On the density and mean nearest-neighbour distance of crystals that contain mercury

For 10 crystals that contain mercury, the density and mean nearest-neighbour distance were calculated with optB88-vdW, using VASP 6.6.1. The results are collected in the following table. The mean atomic mass was not a result of the calculations. It followed directly from the formula.

| crystal | structure | density (g/cm³) | mean atomic mass (u) | mean nearest-neighbour distance (Å) |
|---|---|---|---|---|
| ZnHgSe2 | P3m1 | 6.54 | 106.0 | 2.552 |
| HgO | Pnma | 10.64 | 108.3 | 2.080 |
| MgHgTeSe | R3m | 5.68 | 107.9 | 2.711 |
| CdHgO2 | Pmmn | 10.09 | 86.2 | 2.377 |
| HgPt2Te3 | P-3m1 | 10.48 | 162.3 | 2.709 |
| CdHgO2 | P4/mmm | 10.09 | 86.2 | 2.416 |
| CdHg3S4 | P-43m | 6.57 | 105.3 | 2.575 |
| Hg2SeS | Cm | 7.40 | 128.1 | 2.625 |
| HgTe | P3_221 | 8.47 | 164.1 | 2.774 |
| ZnCdHg2S4 | P-42m | 5.93 | 88.4 | 2.448 |

Among the crystals of the table, HgTe had the largest mean nearest-neighbour distance, at 2.774 Å, and HgO the smallest, at 2.080 Å. As a tendency, the mean nearest-neighbour distance increased along with the mean atomic mass across the table. An exception was found in HgO and CdHg3S4. Although the mean atomic mass was higher for HgO (108.3 u) than for CdHg3S4 (105.3 u), the mean nearest-neighbour distance of HgO was smaller: 2.080 Å against 2.575 Å. Similarly, Hg2SeS showed a higher mean atomic mass than MgHgTeSe (128.1 u and 107.9 u, respectively) and nevertheless a mean nearest-neighbour distance that was smaller (2.625 Å and 2.711 Å).